Films with (001) faces: mean nearest-neighbour distance and surface energy

This table holds calculated mean nearest-neighbour distance and surface energy for 9 films with (001) faces. The method is PET-OMat-S, the program UPET.

```
crystal,crystal structure,film,mean nearest-neighbour distance (Å),surface energy (J/m²)
PbTe(001),rock salt,9.7 Å,3.19,0.2
Ta(001),bcc,13.3 Å,2.81,2.5
CuAuSn(001),I4/mmm,12.8 Å,2.75,0.6
V(001),bcc,8.9 Å,2.54,2.4
ZrSi2(001),Cmcm,3.7 Å,2.52,1.5
AlCo(001),C2/m,3.9 Å,2.45,1.9
Ta2ZnO6(001),P4_2/mnm,9.2 Å,1.88,1.5
TiO2(001),C2/m,12.5 Å,1.87,0.4
ZrGeO4(001),I4_1/a,10.5 Å,1.85,0.8
```

The mean nearest-neighbour distance is largest for PbTe(001) and smallest for ZrGeO4(001), at 3.19 Å and 1.85 Å. Across this table, surface energy and mean nearest-neighbour distance are not clearly related. Ta2ZnO6(001) and TiO2(001) have nearly the same mean nearest-neighbour distance, 1.88 Å and 1.87 Å, but clearly different surface energies, 1.5 J/m² and 0.4 J/m².